**Maximum atomic spin moment, mean nearest-neighbour distance and formation energy of crystals that contain silicon from calculation**

The table below gives the maximum atomic spin moment, mean nearest-neighbour distance and formation energy for 15 crystals that contain silicon. All values were obtained from PBEsol calculations carried out in VASP.

| crystal | structure | max. spin moment of an atom (μB) | mean nearest-neighbour distance (Å) | formation energy (eV/atom) |
|---|---|---|---|---|
| Mg3NiSi2O8 | Pmc2_1 | 1.6 | 1.7602 | -2.58 |
| VSi5SnC5 | Cm | 0.4 | 1.9411 | 0.19 |
| EuSiCO | P3m1 | 6.2 | 1.9872 | -0.35 |
| Ba6VSiO10 | I-42m | 0.8 | 2.1497 | -2.83 |
| FeSi | P6_3/mmc | 1.4 | 2.2450 | 0.22 |
| Co8Si3Ge | Pm | 0.3 | 2.2943 | -0.46 |
| Ni3Pt2RuSi6 | P4mm | 0.4 | 2.3443 | -0.56 |
| Hf2CoNi3Si4 | P-4m2 | 0.2 | 2.3600 | -0.83 |
| Co5Si3Ge2 | P2/m | 0.5 | 2.3816 | -0.36 |
| FeWSi2 | Amm2 | 0.9 | 2.3935 | -0.11 |
| MnFeW2Si4 | Pmm2 | 1.1 | 2.3948 | -0.13 |
| Al3CoNi4Si2 | Amm2 | 0.3 | 2.4021 | -0.62 |
| VSi3 | Pm-3n | 1.0 | 2.4290 | -0.06 |
| Co2Pt3Ru2Si2Ge2 | P3m1 | 1.4 | 2.4326 | -0.24 |
| EuSi2 | P4_132 | 6.6 | 2.5946 | -0.50 |

Across the crystals listed, the maximum atomic spin moment gives no reliable indication of the formation energy. Of all entries, the maximum atomic spin moment is largest for EuSi2, at 6.6 μB, and smallest for Hf2CoNi3Si4, at 0.2 μB.